Bulk modulus, density and volume per atom of crystals of space group Imm2 that contain oxygen

In this exercise we look at 8 crystals of space group Imm2 that contain oxygen. Their bulk modulus, density and volume per atom were calculated with SevenNet-l3i5, using SevenNet 0.13.0, and are listed in the table.

| crystal | bulk modulus (GPa) | density (g/cm³) | volume per atom (Å³) |
|---|---|---|---|
| Si3SnO8 | 239.5 | 5.022 | 9.120 |
| HfWGeSnO8 | 198.9 | 7.952 | 11.862 |
| Mg2Zn2SiGeO8 | 171.2 | 4.722 | 10.251 |
| SrCaHf2O6 | 159.4 | 7.141 | 13.503 |
| KRu2BiO6 | 153.1 | 7.234 | 12.538 |
| HfGa2Cu2SnO8 | 153.1 | 6.868 | 11.945 |
| SrCaZr2O6 | 150.3 | 4.830 | 13.962 |
| Zn3Cu2O5 | 124.9 | 5.499 | 12.177 |

At the top of the range of bulk modulus is Si3SnO8 with 239.5 GPa. At the bottom is Zn3Cu2O5 with 124.9 GPa. On the whole, the bulk modulus is lower where the volume per atom is larger. Against this tendency, SrCaHf2O6 has a larger volume per atom than Zn3Cu2O5 (13.503 Å³ against 12.177 Å³) and still a higher bulk modulus (159.4 GPa against 124.9 GPa). Splitting the table, the 3 crystals that contain tin give a mean bulk modulus of 197.2 GPa and the remaining ones 151.8 GPa.